# Crystals of space group P3m1: calculated minimum direct gaps

Table 1 gives calculated values of minimum direct gaps for 8 crystals of space group P3m1. The calculations used PBE and were run in GPAW. The atomic positions and cell shapes had been optimised with PBEsol in advance. The mean atomic mass is not a calculated result. It follows directly from the chemical formula.

| crystal | minimum direct gap (eV) | mean atomic mass (u) |
|---|---|---|
| LaAlO3 | 2.681 | 42.78 |
| AlGa7N8 | 2.215 | 39.19 |
| ScAlInN3 | 1.327 | 38.13 |
| BaAlGeH | 1.212 | 59.49 |
| BeCd3TeSe3 | 0.919 | 88.84 |
| AlGa7As8 | 0.632 | 69.65 |
| GaIn5P6 | 0.553 | 69.14 |
| Hg2Pb2SeS3 | 0.347 | 123.84 |

Crystals with a larger minimum direct gap tend to have a lower mean atomic mass. LaAlO3 runs against this tendency when compared with ScAlInN3. Its minimum direct gap is larger, with 2.681 eV as opposed to 1.327 eV. Its mean atomic mass, however, is higher, with 42.78 u as opposed to 38.13 u.

The comparison of BeCd3TeSe3 with GaIn5P6 gives a further counterexample. Although BeCd3TeSe3 has a larger minimum direct gap than GaIn5P6 (0.919 eV against 0.553 eV), its mean atomic mass is higher (88.84 u against 69.14 u). Of the crystals listed, LaAlO3 has the largest minimum direct gap, at 2.681 eV. The smallest minimum direct gap belongs to Hg2Pb2SeS3, at 0.347 eV. A mean minimum direct gap of 1.613 eV is found for the 5 crystals that contain aluminium. The other crystals give a mean of 0.606 eV. Not every crystal considered here is known to be producible. Calculations of this type cannot decide that question, and some of the crystals exist only in theory.